We calculated the elastic constant C44, volume per atom, elastic constant C13 and elastic constant C11 of 7 crystals of four elements with Stillinger-Weber, using LAMMPS, and collected the results in the table.

| crystal | structure | C44 (GPa) | volume per atom (Å³) | C13 (GPa) | C11 (GPa) |
|---|---|---|---|---|---|
| Zn3Cd2HgTe6 | P3m1 | 16 | 31.0 | 32 | 81.3 |
| Zn5HgTe5Se | P3m1 | 20 | 28.2 | 39 | 77.3 |
| Zn5CdTe5Se | P3m1 | 21 | 28.2 | 37 | 80.4 |
| Cd8Te4Se3S | P3m1 | 23 | 30.3 | 29 | 81.1 |
| Hg4TeSeS2 | P-4m2 | 24 | 27.8 | 47 | 76.2 |
| Cd5TeSeS3 | R3m | 30 | 27.0 | 31 | 100.0 |
| Zn3Cd5SeS7 | R3m | 34 | 23.2 | 42 | 129.3 |

The largest volume per atom in the table belongs to Zn3Cd2HgTe6 (31.0 Å³), the smallest to Zn3Cd5SeS7 (23.2 Å³). Where the elastic constant C44 is higher, the volume per atom is usually smaller. An exception is Cd8Te4Se3S: its elastic constant C44 is higher than that of Zn5HgTe5Se (23 GPa against 20 GPa), yet its volume per atom is larger (30.3 Å³ against 28.2 Å³).